Formation energy, mean nearest-neighbour distance and density: results for crystals that contain silicon

This table holds formation energy, mean nearest-neighbour distance and density for 19 crystals that contain silicon. The calculations used PBEsol as implemented in GPAW.

| crystal | formation energy (eV/atom) | mean nearest-neighbour distance (Å) | density (g/cm³) |
|---|---|---|---|
| TiTaSi2 (P-6m2) | -0.4544 | 2.651 | 7.8 |
| Si2GeO6 (C222) | -2.3514 | 1.640 | 2.8 |
| Si3GeO8 (P312) | -2.4576 | 1.636 | 2.4 |
| HfTa2Si4Ge2 (C222) | -0.5234 | 2.594 | 9.6 |
| Hf2TiNiSi4 (Pm) | -0.5946 | 2.437 | 7.8 |
| Si3GeO8 (Cmmm) | -2.4688 | 1.789 | 4.7 |
| ZrSi3Ge2N8 (R-3m) | -0.7054 | 1.909 | 5.2 |
| ZrSi5Ge2C4 (R3) | 0.0525 | 2.005 | 4.2 |
| CoNi2Si6 (I4/mmm) | -0.5192 | 2.308 | 5.0 |
| Si2SnPbC2 (Cm) | 0.4026 | 2.088 | 6.2 |
| Si3C (P3m1) | 0.2845 | 2.023 | 2.7 |
| NbMoSi4 (Cmmm) | -0.5688 | 2.642 | 6.0 |
| HfSiGe2 (P3m1) | 0.2784 | 2.484 | 6.1 |
| Si2GeSnN4 (I-4) | -0.2849 | 1.927 | 5.0 |
| Nb7NiSi8 (Pm) | -0.5616 | 2.467 | 6.5 |
| Si3Ge4Pb (P3m1) | 0.1535 | 2.437 | 5.1 |
| ZnIn2SiO6 (P-6m2) | -1.7146 | 1.905 | 6.0 |
| SiGe4Pb3 (P-43m) | 0.2457 | 2.559 | 6.8 |
| Si7Pb5 (P3m1) | 0.4077 | 2.538 | 6.3 |

Of all crystals here, HfTa2Si4Ge2 has the highest density (9.6 g/cm³) and Si3GeO8 (P312) the lowest density (2.4 g/cm³). A larger mean nearest-neighbour distance tends to go with a higher density. Not all crystals follow this. NbMoSi4 has a larger mean nearest-neighbour distance than Hf2TiNiSi4, 2.642 Å against 2.437 Å. Its density, 6.0 g/cm³, is still lower than the 7.8 g/cm³ of Hf2TiNiSi4. The mean density is 7.8 g/cm³ for the 3 crystals that contain hafnium and 5.2 g/cm³ for the rest. Calculations like these cannot tell whether each crystal can be made. Some of them exist only on paper.